Listed below are 7 crystals that contain hafnium together with their minimum direct gap and effective electron mass, as calculated in VASP 6.6.1 at the TASK level. The crystal structures had been relaxed beforehand with a different method, r2SCAN. We include the mean atomic mass for comparison, but it is derived from the formula rather than from the calculations.

| crystal | structure | minimum direct gap (eV) | electron mass (mₑ) | mean atomic mass (u) |
|---|---|---|---|---|
| HfRuTe | half-Heusler | 0.736 | 0.169 | 135.72 |
| HfZnF6 | R-3 | 8.482 | 2.678 | 44.73 |
| HfZnGa2N4 | I-42m | 3.745 | 0.373 | 54.92 |
| HfZnO3 | R-3 | 5.834 | 1.716 | 58.37 |
| ZrHf2GeO8 | C2/m | 3.836 | 0.682 | 54.07 |
| HfSnS4 | I-4 | 2.532 | 0.638 | 70.91 |
| BaHfAl2O6 | P4/mmm | 3.635 | 0.639 | 46.58 |

The effective electron mass ranges from 0.169 mₑ for HfRuTe up to 2.678 mₑ for HfZnF6. As a general trend, a crystal with a larger minimum direct gap tends to have a larger effective electron mass too. Compare HfZnGa2N4 with HfSnS4. The minimum direct gap is 3.745 eV for HfZnGa2N4 and 2.532 eV for HfSnS4, so HfZnGa2N4 has the larger minimum direct gap, but its effective electron mass is smaller: 0.373 mₑ against 0.638 mₑ. Of the crystals in the table, 3 contain zinc. Their effective electron mass averages 1.589 mₑ, against 0.532 mₑ for the others.